**Calculated maximum atomic spin moment and work function for films that contain cobalt**

This entry gives maximum atomic spin moment and work function for 6 films that contain cobalt. The values come from optB88-vdW calculations in SIESTA. Structures were relaxed with LDA before these calculations.

```
crystal,crystal structure,film,max. spin moment of an atom (μB),work function (eV)
CoAg(11-20),WC type,7.9 Å,1.700,4.214
CoRh(100),Pmmn,5.2 Å,1.824,4.571
FeCo2Pt3(11-20),–,"8 Å, Fe at the surface",3.188,4.685
CoPt(11-20),–,"8 Å, Co at the surface",2.007,4.771
Co2NiPt3(11-20),–,"8 Å, Ni at the surface",1.842,4.787
Co2Pt3Ir(11-20),–,"8 Å, Ir at the surface",1.798,5.009
```

For maximum atomic spin moment, the top value is 3.188 μB, for FeCo2Pt3(11-20). The bottom value is 1.700 μB, for CoAg(11-20). There is no clear link between work function and maximum atomic spin moment here.